## Crystals that contain aluminium: calculated volume per atom, minimum direct gap and effective electron mass

For 9 crystals that contain aluminium, we calculated the volume per atom, minimum direct gap and effective electron mass with r2SCAN, using VASP 6.6.1. The results are collected in the table below.

```
crystal      structure  volume per atom (Å³)  minimum direct gap (eV)  electron mass (mₑ)
HfAl2PbO6       P4/mmm                10.091                    3.500                0.56
AlB3N4           P-4m2                 6.923                    4.033                0.46
Al2GeSe          I-42d                23.644                    1.719                0.34
YAlGa2N4           I-4                12.621                    2.954                0.26
Al3GaB2N6         P3m1                 9.119                    4.056                0.40
LiZrAlPd         F-43m                15.908                    1.267                1.06
AlCl3        ReO3 type                25.052                    2.272                0.25
AlGa3Sb2As2       Pmm2                25.808                    0.572                0.05
NbAlSiGeO8       I-4m2                10.138                    4.171                1.92
```

The values of the volume per atom span a range between AlB3N4, at 6.923 Å³, and AlGa3Sb2As2, at 25.808 Å³. The minimum direct gap and the volume per atom broadly move in opposite directions: a larger minimum direct gap usually goes with a smaller volume per atom. Compared with LiZrAlPd, AlCl3 has a larger minimum direct gap (2.272 eV versus 1.267 eV) but a volume per atom that is larger (25.052 Å³ versus 15.908 Å³), contrary to the general tendency. A further exception is found for NbAlSiGeO8 and AlB3N4: NbAlSiGeO8 has the larger minimum direct gap (4.171 eV against 4.033 eV), yet its volume per atom of 10.138 Å³ is larger than the value of 6.923 Å³ for AlB3N4. A mean volume per atom of 9.554 Å³ is found for the 3 crystals that contain nitrogen, compared with 18.440 Å³ for the rest.